Films with (11-20) faces: mean nearest-neighbour distance and surface energy

Each of the 14 films with (11-20) faces in the table has its mean nearest-neighbour distance and surface energy listed, as calculated with MACE-MPA-0 in MACE 0.3.16.

```
crystal            crystal structure    film  mean nearest-neighbour distance (Å)  surface energy (J/m²)
Be3CdTe2S2(11-20)                R3m   9.8 Å                               2.2656                   0.20
PtTe2(11-20)               CdI2 type   4.1 Å                               2.5884                   0.46
KCrS2(11-20)                    R-3m   5.4 Å                               2.4767                   0.48
Al4Sb2AsP(11-20)                 R3m   6.3 Å                               2.4791                   0.51
Si3Ge5C2(11-20)                  R3m   5.4 Å                               2.0876                   0.52
ZnInNiBi(11-20)                 P3m1   8.6 Å                               2.5722                   0.56
SrMg2As2(11-20)                P-3m1   4.4 Å                               2.6968                   0.69
La2O3(11-20)                   P-3m1   5.9 Å                               2.3113                   1.08
FePd(11-20)                     R-3m   6.7 Å                               2.5892                   1.66
Fe2Si(11-20)                   P-3m1   5.8 Å                               2.3765                   2.15
TaNbAl2Fe4(11-20)               R-3m   4.2 Å                               2.4968                   2.28
LuB2(11-20)                   P6/mmm  11.3 Å                               2.0488                   2.52
IrRu(11-20)                  WC type   8.2 Å                               2.6271                   3.12
Ti4C3N(11-20)                   R-3m   4.5 Å                               2.0592                   3.41
```

In this table, the surface energy and the mean nearest-neighbour distance are not related in any clear way. The largest mean nearest-neighbour distance in the table belongs to SrMg2As2(11-20), at 2.6968 Å. At the other end is LuB2(11-20), with 2.0488 Å.